Static permittivity, electronic permittivity and band gap of 13 crystals of space group I-42d, from PBEsol calculations in VASP.

| crystal | static relative permittivity | electronic relative permittivity | band gap (eV) |
|---|---|---|---|
| LiAlS2 | 6.8 | 4.4 | 3.376 |
| Mg2SeS | 7.0 | 4.4 | 2.830 |
| MgCdS2 | 7.9 | 5.0 | 2.105 |
| Mg2SiO4 | 9.4 | 2.8 | 4.592 |
| Si2GeN4 | 10.2 | 5.1 | 3.263 |
| InAlN2 | 10.8 | 6.2 | 1.370 |
| Ge2SiN4 | 11.1 | 5.4 | 2.596 |
| ScInN2 | 12.3 | 6.8 | 1.850 |
| MgTiN2 | 12.9 | 6.6 | 2.222 |
| TiZnN2 | 15.2 | 8.2 | 1.627 |
| CaGeN2 | 15.4 | 5.7 | 2.762 |
| Ga2SiS | 15.8 | 12.1 | 1.317 |
| YGaN2 | 20.7 | 7.4 | 2.361 |

Of all entries, Mg2SiO4 has the largest band gap and Ga2SiS the smallest band gap, with 4.592 eV and 1.317 eV. Where band gap is larger, electronic permittivity is mostly lower. Against the trend, CaGeN2 has a larger band gap than MgCdS2, 2.762 eV against 2.105 eV, while its electronic permittivity of 5.7 is higher than the 5.0 of MgCdS2. As is usual for PBEsol, the band gaps here are likely smaller than measured.